The entries of the following table give the formation energy and volume per atom of 12 crystals of three elements, as computed with PET-OMAD-S in UPET.

```
crystal   structure  formation energy (eV/atom)  volume per atom (Å³)
SiSn2C5         R3m                      1.0387                  12.2
Ge4Te3Se        R3m                     −0.1265                  25.5
TiTaSi         P3m1                     −0.1585                  16.3
Si7GeC8       F-43m                     −0.1862                  10.5
GaInP2           Cm                     −0.2905                  22.6
Ti2WGe6        C222                     −0.3581                  15.2
Pb6Te5Se       C2/m                     −0.3947                  32.6
Rb3La2P3       R-3m                     −0.4521                  43.9
Pb3SeS2       P-3m1                     −0.5412                  26.6
Zn3SeS2          Cc                     −0.7721                  20.2
VWN2           Pmm2                     −0.9264                   9.3
ZrTiSi2      Pmn2_1                     −0.9291                  15.9
```

The formation energy ranges from −0.9291 eV/atom for ZrTiSi2 to 1.0387 eV/atom for SiSn2C5. Within this set, the volume per atom of a crystal gives little indication of its formation energy.